# The elastic constant C11, elastic constant C12 and transverse speed of sound of crystals of space group R3m

Using CP2K 2026.2 at the LDA level, the elastic constant C11, elastic constant C12 and transverse speed of sound were worked out for 16 crystals of space group R3m, as the table shows. The column of mean atomic masses derived from the formulas, not from the calculations. Calculations of this kind did not show whether all of these crystals could actually be made, and some of them existed only on paper.

```
crystal     C11 (GPa)  mean atomic mass (u)  C12 (GPa)  transverse speed of sound (km/s)
AlBP2             205                    25       47.9                              5.34
AlInAs2           118                    73       42.9                              2.66
Cd4HgTe5           70                   129       35.4                              1.54
AlInCdO4          227                    45      128.2                              2.40
ZnCdTe2            78                   108       34.8                              1.82
Zn2TeS            111                    73       43.5                              2.38
BiPTe2S           100                   105       27.5                              1.95
AlGaIn2Sb4         88                   102       33.8                              2.18
CdTe               66                   120       36.9                              1.59
Ge5Sn2C           144                    77       43.5                              2.90
GeTe              111                   100       19.9                              2.31
Cd2TeS             78                    96       40.1                              1.69
Hg2TeS             75                   140       41.4                              1.29
Ge4TeSe3          115                    82       27.8                              2.35
GeSnTeSe          103                    99       23.3                              2.20
Al2SbAs           117                    63       38.3                              2.97
```

Where the transverse speed of sound was higher, the elastic constant C11 was usually higher too. Not every pair followed this tendency. Al2SbAs had the higher transverse speed of sound (2.97 km/s against 2.40 km/s for AlInCdO4), yet its elastic constant C11 was lower: 117 GPa against 227 GPa. The series Zn2TeS 111 GPa, Cd2TeS 78 GPa, Hg2TeS 75 GPa replaced one element by the next one down its group, and the elastic constant C11 dropped with each step. Among the 10 crystals that contain tellurium, the elastic constant C11 averaged 91 GPa, against 150 GPa among the rest.